# Computed change in volume per atom, distance to the site's neighbours and gap between filled and empty levels for point defects in crystals that contain germanium

Using r2SCAN in the unnamed code, we calculated the change in volume per atom, distance to the site's neighbours and gap between filled and empty levels of 11 point defects in crystals that contain germanium, and the results are listed below.

```
crystal,crystal structure,defect,change in volume (%),mean distance to neighbours (Å),gap between filled and empty levels (eV)
In2Ge2O7,C2/m,"B-doped, cell of 33 atoms",-3.4,1.4857,1.01
GeTe,R3m,"As-doped, cell of 32 atoms",-1.6,2.8874,0.00
SiGe,zinc blende,"As-doped, cell of 32 atoms",-0.3,2.4355,0.00
ZnAg2GeSe4,I-4,"As-doped, cell of 32 atoms",-0.2,2.4785,0.17
Sc2GeTe2Se2,Imm2,10% As,0.3,2.6932,0.00
Al2Ga2GeO8,C2/m,"N-doped, cell of 26 atoms",0.9,1.9241,2.07
Al2SiGeO7,Cm,"Fe-doped, cell of 44 atoms",1.2,1.7537,0.75
Al6Ge5,R-3c,"Sn-doped, cell of 44 atoms",1.3,2.7743,0.00
Hf3Ge3N8,Imm2,"C-doped, cell of 28 atoms",1.3,2.1559,0.60
CaGe2O5,Pbam,"In-doped, cell of 32 atoms",3.9,2.1056,0.00
GeN2,Pa-3,12.5% F,4.0,2.0821,2.32
```

A similar distance to the site's neighbours does not guarantee a similar gap between filled and empty levels. For In-doped CaGe2O5 the values are 2.1056 Å and 0.00 eV, for GeN2 with 12.5% F they are 2.0821 Å and 2.32 eV. A larger distance to the site's neighbours mostly comes with a smaller gap between filled and empty levels in this table, though not in every case. Counterexample: As-doped ZnAg2GeSe4, distance to the site's neighbours 2.4785 Å, gap between filled and empty levels 0.17 eV, against In-doped CaGe2O5, distance to the site's neighbours 2.1056 Å, gap between filled and empty levels 0.00 eV. The distance to the site's neighbours is larger for As-doped ZnAg2GeSe4, the gap between filled and empty levels larger.